Each row gives the calculated work function and density of states near the Fermi level of one of 10 films with (110) faces (PW91, VASP). The geometries come from an earlier relaxation with PBEsol.

\begin{tabular}{lrrrr}
\hline
crystal & crystal structure & film & work function (eV) & DOS within 0.2 eV of the Fermi level (states/eV per atom) \\
\hline
ZrHfC2(110) & P4/mmm & 7.0 Å & 3.8 & 0.176 \\
HfTiC2(110) & P4/mmm & 6.7 Å & 4.1 & 0.210 \\
HfTi2CN2(110) & I4/mmm & 8.8 Å & 3.0 & 0.307 \\
Ga2Cu(110) & antifluorite & 10.2 Å & 4.5 & 0.343 \\
CoSi2(110) & fluorite & 5.6 Å & 4.9 & 0.477 \\
ZrHfN2(110) & P4/mmm & 4.5 Å & 2.8 & 0.496 \\
GaFe3(110) & Fm-3m & 8.0 Å & 4.7 & 0.918 \\
ScAg(110) & CsCl type & 12.0 Å & 3.6 & 1.006 \\
TiCuRu2(110) & P4/mmm & 8.7 Å & 4.5 & 1.139 \\
MgTi(110) & CsCl type & 9.4 Å & 3.6 & 1.384 \\
\hline
\end{tabular}

Sorting by density of states near the Fermi level gives no clear order in work function. The 4 crystals that contain hafnium average 3.4 eV in work function, the others 4.3 eV.